Table of maximum atomic spin moment and density for crystals that contain sulfur

The following maximum atomic spin moment and density of 11 crystals that contain sulfur come from calculations I ran in VASP 6.6.1 with rVV10.

```
crystal     structure  max. spin moment of an atom (μB)  density (g/cm³)
CrCo2S4         P-42m                              0.76              3.7
VW3Se2S6         P3m1                              0.81              6.9
V3WTe4S4         P3m1                              0.83              6.2
NbVS4           P-6m2                              0.90              4.0
VMoSe3S          P3m1                              0.92              5.6
TiVS4           P-3m1                              1.00              3.4
ZrVS4           P-3m1                              1.15              3.6
HfVSe2S2        P-3m1                              1.25              5.8
NbFeS4          P-6m2                              1.64              4.2
Ti2CrSe2S4       P3m1                              2.48              4.0
CrSBr            Pmmn                              2.90              4.0
```

Sorting by maximum atomic spin moment does not bring the density into any clear order.